**Computed Young's modulus, bulk modulus and band gap for crystals of space group P-4m2 that contain germanium**

The table lists the Young's modulus, bulk modulus and band gap of 11 crystals of space group P-4m2 that contain germanium, calculated with PBEsol in GPAW.

| crystal | Young's modulus (GPa) | bulk modulus (GPa) | band gap (eV) |
|---|---|---|---|
| GeSnPb2 | 43.52 | 39 | 0.00 |
| Ge3Pb | 68.65 | 52 | 0.00 |
| SiGe2Pb | 76.74 | 57 | 0.00 |
| Li2Ga2SiGe | 101.89 | 60 | 0.00 |
| Ge3Sn | 91.28 | 60 | 0.00 |
| SiGe2Sn | 99.46 | 64 | 0.00 |
| Si7Ge8Sn | 127.76 | 78 | 0.21 |
| Si3Ge | 143.93 | 88 | 0.24 |
| GePbC2 | 228.67 | 139 | 0.46 |
| Nb2Co2SiGe | 282.07 | 204 | 0.93 |
| GeC3 | 539.22 | 272 | 1.17 |

The highest Young's modulus in the table belongs to GeC3 (539.22 GPa), the lowest Young's modulus to GeSnPb2 (43.52 GPa). A higher bulk modulus mostly goes with a higher Young's modulus, though not in every case. SiGe2Sn runs against this trend: its bulk modulus is higher than that of Li2Ga2SiGe (64 GPa against 60 GPa), yet its Young's modulus is lower (99.46 GPa against 101.89 GPa).